Table of calculated volume per atom and formation energy for crystals of space group Ibam that contain silicon

Calculations with PBE in VASP were carried out for 10 crystals of space group Ibam that contain silicon. The table gives the resulting volume per atom and formation energy. The mean atomic mass listed in the table is not a result of the calculations but follows directly from the chemical formula.

```
crystal,mean atomic mass (u),volume per atom (Å³),formation energy (eV/atom)
Ho2Fe4Si5,63.1,14.3,-0.42
Er2Ti2V2Si5,61.1,16.7,-0.55
La2Co3Si2Ge3,72.9,17.0,-0.63
Sm2Ni3Si5,61.7,15.5,-0.79
Dy2Fe2PtSi5,77.2,15.6,-0.74
Sc2Cr3Si5,38.6,14.8,-0.42
Nd2Cr4Si5,57.9,15.6,-0.23
Sm2Mn3Si5,60.6,15.9,-0.56
Nb2Co2Mo3Si,77.5,14.7,-0.14
Er2Co3Si5,65.2,14.7,-0.77
```

The highest formation energy in the table belongs to Nb2Co2Mo3Si (-0.14 eV/atom), the lowest to Sm2Ni3Si5 (-0.79 eV/atom). No clear relation between the formation energy and the volume per atom can be seen in this table.